Mean nearest-neighbour distance, lattice parameter c and formation energy across crystals with the wurtzite structure

We calculated the mean nearest-neighbour distance, lattice parameter c and formation energy for 11 crystals with the wurtzite structure, using MS2 in GPAW 26.7.0, and collected the results in the table that follows.

| crystal | mean nearest-neighbour distance (Å) | c (Å) | formation energy (eV/atom) |
|---|---|---|---|
| AlSb | 2.67 | 7.1524 | −0.231 |
| HgSe | 2.67 | 7.1214 | −0.203 |
| GaSb | 2.64 | 7.0900 | −0.125 |
| CuBr | 2.44 | 6.5826 | −0.159 |
| SiGe | 2.40 | 6.4557 | 0.056 |
| GaP | 2.38 | 6.3797 | −0.402 |
| InN | 2.16 | 5.7132 | 0.053 |
| BP | 1.95 | 5.2786 | −0.519 |
| GaN | 1.97 | 5.2448 | −0.444 |
| AlN | 1.89 | 4.9905 | −1.478 |
| BN | 1.56 | 4.1975 | −1.277 |

In BN 1.56 Å, AlN 1.89 Å, GaN 1.97 Å, InN 2.16 Å, one element steps down its group while the rest stay put, and each step raises the mean nearest-neighbour distance. There is a tendency here: where the mean nearest-neighbour distance is larger, the lattice parameter c is usually larger too. The tendency does not hold for every pair. GaN has the larger mean nearest-neighbour distance (1.97 Å against 1.95 Å for BP), yet its lattice parameter c of 5.2448 Å is smaller than that of BP, at 5.2786 Å.